Let's look at 15 crystals that contain aluminium. We use Quantum ESPRESSO with WC to calculate their mean nearest-neighbour distance and minimum direct gap, and the table sums them up.

```
crystal           structure  mean nearest-neighbour distance (Å)  minimum direct gap (eV)
InAlSb2               P-4m2                                2.712                     0.49
Al2SbAs                P3m1                                2.526                     0.38
Al2Se3                 R-3c                                2.517                     1.29
LuAlP2                 P3m1                                2.437                     1.72
Al2S3                  R-3c                                2.372                     2.65
GaAlP2                 P3m1                                2.365                     1.49
InAlN2               P4/mmm                                2.210                     2.32
CsAlO2                Fd-3m                                2.161                     4.38
InAlN2                 R-3m                                2.143                     2.18
GaAlN2               P4/mmm                                2.075                     2.08
LaAlO3     cubic perovskite                                2.047                     3.52
La2ScAlO6               R-3                                2.028                     4.47
CdAl2O4              spinel                                1.970                     2.66
AlGaCu2O4             P-3m1                                1.876                     2.11
AlBN2                  P3m1                                1.642                     4.92
```

Minimum direct gap and mean nearest-neighbour distance tend to pull in opposite directions here: a larger minimum direct gap usually comes with a smaller mean nearest-neighbour distance. Not every pair follows it. CsAlO2 has a minimum direct gap of 4.38 eV and AlGaCu2O4 one of 2.11 eV, but the mean nearest-neighbour distance of CsAlO2 is 2.161 Å, which is larger than the 1.876 Å of AlGaCu2O4.

The same thing happens with Al2S3 and GaAlN2. Going from GaAlN2 to Al2S3, the minimum direct gap rises from 2.08 eV to 2.65 eV, and still the mean nearest-neighbour distance of Al2S3, at 2.372 Å, is larger than the 2.075 Å of GaAlN2. Group the 5 crystals that contain oxygen together, and their mean minimum direct gap comes to 3.43 eV. The rest come to 1.95 eV.